## Surface energy and mean nearest-neighbour distance of films that contain aluminium from calculation

For this numerical experiment the surface energy and mean nearest-neighbour distance of 16 films that contain aluminium were calculated with MACE-MPA-0, using MACE 0.3.16, and the results are collected in the following table.

<table>
<tr><th>crystal</th><th>crystal structure</th><th>film</th><th>surface energy (J/m²)</th><th>mean nearest-neighbour distance (Å)</th></tr>
<tr><td>AlCu(10-10)</td><td>R-3m</td><td>4.8 Å</td><td>0.992</td><td>2.47</td></tr>
<tr><td>AlRu(110)</td><td>CsCl type</td><td>10.5 Å</td><td>2.298</td><td>2.59</td></tr>
<tr><td>Al2GaIn2As5(010)</td><td>Cm</td><td>8.3 Å</td><td>0.513</td><td>2.50</td></tr>
<tr><td>Cr2AlC(10-10)</td><td>P6_3/mmc</td><td>4.9 Å</td><td>2.700</td><td>2.12</td></tr>
<tr><td>Al4GaSb2As3(11-20)</td><td>R3m</td><td>8.3 Å</td><td>0.515</td><td>2.52</td></tr>
<tr><td>YAl2InN4(11-20)</td><td>P3m1</td><td>6.8 Å</td><td>0.900</td><td>1.93</td></tr>
<tr><td>AlIn4SbP4(010)</td><td>Cm</td><td>4.2 Å</td><td>0.459</td><td>2.47</td></tr>
<tr><td>AlWN2(11-20)</td><td>P3m1</td><td>4.5 Å</td><td>1.555</td><td>1.90</td></tr>
<tr><td>Al2Pt(311)</td><td>antifluorite</td><td>3.6 Å</td><td>1.510</td><td>2.44</td></tr>
<tr><td>AlBP2(11-20)</td><td>R3m</td><td>8.8 Å</td><td>0.385</td><td>2.04</td></tr>
<tr><td>Al4GaAs5(100)</td><td>Imm2</td><td>6.0 Å</td><td>0.638</td><td>2.44</td></tr>
<tr><td>Al5NiCu2Ag2(010)</td><td>Cm</td><td>4.1 Å</td><td>0.997</td><td>2.48</td></tr>
<tr><td>AlGa2As2N(010)</td><td>Imm2</td><td>5.7 Å</td><td>0.543</td><td>2.18</td></tr>
<tr><td>AlNiCu2(11-20)</td><td>R-3m</td><td>5.2 Å</td><td>1.377</td><td>2.45</td></tr>
<tr><td>Al5Mo(10-10)</td><td>P6_322</td><td>4.2 Å</td><td>1.836</td><td>2.57</td></tr>
<tr><td>AlCoAg(110)</td><td>I4mm</td><td>6.1 Å</td><td>1.427</td><td>2.49</td></tr>
</table>

No evident connection between the mean nearest-neighbour distance and the surface energy can be read from the table. A close match in mean nearest-neighbour distance between AlIn4SbP4(010) and AlCoAg(110), 2.47 Å compared with 2.49 Å, does not carry over to the surface energy, which is 0.459 J/m² for the former and 1.427 J/m² for the latter. The calculated mean nearest-neighbour distance reaches its largest value for AlRu(110), namely 2.59 Å, and its smallest for AlWN2(11-20), namely 1.90 Å.